### Crystals of space group Fm-3m that contain barium compared by lattice parameter a and density

This table gives the lattice parameter a and density of 8 crystals of space group Fm-3m that contain barium. The figures were calculated, using LDA within VASP. The mean atomic mass is simply read off from the formula of each crystal, not obtained from the calculations.

<table>
<tr><th>crystal</th><th>a (Å)</th><th>density (g/cm³)</th><th>mean atomic mass (u)</th></tr>
<tr><td>Rb3Ba</td><td>10.4523</td><td>2.3</td><td>98.43</td></tr>
<tr><td>K3Ba</td><td>9.9700</td><td>1.7</td><td>63.66</td></tr>
<tr><td>RbBa3</td><td>9.7662</td><td>3.5</td><td>124.36</td></tr>
<tr><td>KBa3</td><td>9.6742</td><td>3.3</td><td>112.77</td></tr>
<tr><td>Ba3Sr</td><td>9.4493</td><td>3.9</td><td>124.90</td></tr>
<tr><td>BaSr3</td><td>9.2625</td><td>3.3</td><td>100.05</td></tr>
<tr><td>Ba2CaMoO6</td><td>8.2802</td><td>5.9</td><td>50.67</td></tr>
<tr><td>Ba2ScNbO6</td><td>8.1409</td><td>6.3</td><td>50.85</td></tr>
</table>

The lattice parameter a and the density tend to move in opposite directions: a larger lattice parameter a mostly goes with a lower density. Compare RbBa3 with BaSr3. The lattice parameter a is 9.7662 Å for RbBa3 and 9.2625 Å for BaSr3, so RbBa3 has the larger lattice parameter a, but its density is higher: 3.5 g/cm³ against 3.3 g/cm³. For the lattice parameter a, the extremes are Rb3Ba (10.4523 Å) and Ba2ScNbO6 (8.1409 Å), the former being the largest and the latter the smallest.